### Table of basal-plane phonon-limited resistivity at 300 K, product of resistivity and mean free path and formation energy for crystals that contain titanium

Listed are 8 crystals that contain titanium and their basal-plane phonon-limited resistivity at 300 K, product of resistivity and mean free path and formation energy. The calculations used r2SCAN and were carried out in the unnamed code.

```
crystal,basal-plane phonon-limited resistivity at 300 K (μΩ cm),resistivity × mean free path (×10⁻¹⁶ Ω m²),formation energy (eV/atom)
TiNiSi4 (R-3m),37,21.662,-0.345
TiAl2Pt (P4/mmm),24,19.571,-0.759
TiTaAlMo (P4mm),36,20.638,-0.312
TiTaMo2 (P4mm),16,6.505,-0.083
TiMoGe2 (P4mm),13,11.933,-0.277
Ti2CuW (P4/mmm),31,8.508,-0.056
ZrTiC (R3m),24,14.051,-0.737
TiTaW2 (P4mm),18,6.156,-0.001
```

At one end of the product of resistivity and mean free path column stands TiNiSi4 with 21.662 ×10⁻¹⁶ Ω m². At the other end stands TiTaW2 with 6.156 ×10⁻¹⁶ Ω m². In most pairs of crystals, the one with the larger product of resistivity and mean free path has the lower formation energy. Compare TiNiSi4 with TiAl2Pt. With 21.662 ×10⁻¹⁶ Ω m² against 19.571 ×10⁻¹⁶ Ω m², TiNiSi4 has the larger product of resistivity and mean free path. Its formation energy, however, is higher, at -0.345 eV/atom against -0.759 eV/atom.